# Maximum atomic spin moment, maximum gap near the Fermi level and distance to the site's neighbours of point defects in crystals that contain chlorine

The following table holds calculated maximum atomic spin moment, maximum gap near the Fermi level and distance to the site's neighbours for 11 point defects in crystals that contain chlorine. VASP 6.6.1 was used with PBE+D3(BJ) for all of them.

<table>
<tr><th>crystal</th><th>crystal structure</th><th>defect</th><th>max. spin moment of an atom (μB)</th><th>max. gap near the Fermi level (eV)</th><th>mean distance to neighbours (Å)</th></tr>
<tr><td>SrSnNCl</td><td>R3m</td><td>14.3% Tl</td><td>0.10</td><td>1.073</td><td>2.876</td></tr>
<tr><td>CdCl2</td><td>R-3m</td><td>In-doped, cell of 36 atoms</td><td>0.39</td><td>2.363</td><td>2.769</td></tr>
<tr><td>HfCl4</td><td>P2/c</td><td>Se-doped, cell of 30 atoms</td><td>0.49</td><td>2.361</td><td>2.712</td></tr>
<tr><td>MnCl2</td><td>P4_2/nmc</td><td>In-doped, cell of 24 atoms</td><td>4.28</td><td>0.904</td><td>2.597</td></tr>
<tr><td>MgCl2</td><td>R-3m</td><td>6.25% Se, +2% biaxial strain in the (0001) plane</td><td>0.47</td><td>3.706</td><td>2.592</td></tr>
<tr><td>MgZnCl4</td><td>C2/m</td><td>16.7% Ga</td><td>0.41</td><td>2.454</td><td>2.591</td></tr>
<tr><td>ScCl3</td><td>R-3</td><td>12.5% Zr</td><td>0.48</td><td>3.363</td><td>2.525</td></tr>
<tr><td>SbI3Cl8</td><td>P-1</td><td>16.7% Se</td><td>0.18</td><td>0.612</td><td>2.502</td></tr>
<tr><td>AlClO</td><td>Pmmn</td><td>P-doped, cell of 24 atoms</td><td>0.29</td><td>3.044</td><td>2.397</td></tr>
<tr><td>NiCl2</td><td>R-3m</td><td>7.14% Se, −4.5% biaxial strain in the (0001) plane</td><td>1.41</td><td>0.425</td><td>2.360</td></tr>
<tr><td>BeCl2</td><td>Ibam</td><td>12.5% Se</td><td>0.51</td><td>4.302</td><td>2.207</td></tr>
</table>

The maximum gap near the Fermi level does not tell us much about the distance to the site's neighbours here. No crystal in the table has a maximum gap near the Fermi level above that of BeCl2 with 12.5% Se, which is 4.302 eV. No crystal has one below that of NiCl2 with 7.14% Se, which is 0.425 eV.